# Effective electron masses of crystals of two elements

Using CP2K 2026.2 with PBE, we computed the effective electron masses of 17 crystals of two elements, and the table reports the results. The geometries were taken from a preceding relaxation with PBEsol. The mean atomic mass needs no calculation, since it follows from the chemical formula alone.

```
crystal,structure,electron mass (mₑ),mean atomic mass (u)
Pb3O4,P4_2/mbc,0.34,97.94
CdS,wurtzite,0.13,72.23
HfO2,fluorite,0.82,70.16
BiF3,Pnma,1.15,66.49
Ta2O5,Pmmn,0.43,63.13
CeO2,fluorite,2.56,57.37
SnO2,P6_3/mmc,0.26,50.24
GaCl2,Pnna,1.02,46.87
Si5Ge3,Cm,0.26,44.79
SbF3,Pnma,3.25,44.69
GeO2,rutile,0.22,34.88
GeO2,P6_3/mmc,0.31,34.88
GeO2,P6_222,0.39,34.88
Si7Ge,R3m,0.26,33.65
NaS,P-62m,0.36,27.52
SiO2,Ima2,2.41,20.03
SiO2,rutile,0.46,20.03
```

Among these crystals, SbF3 has the largest effective electron mass, 3.25 mₑ, and CdS the smallest, 0.13 mₑ. Within this table, the mean atomic mass and the effective electron mass show no clear relation. The mean atomic mass hardly distinguishes Si5Ge3 from SbF3, with 44.79 u and 44.69 u. Their effective electron masses, however, are 0.26 mₑ and 3.25 mₑ.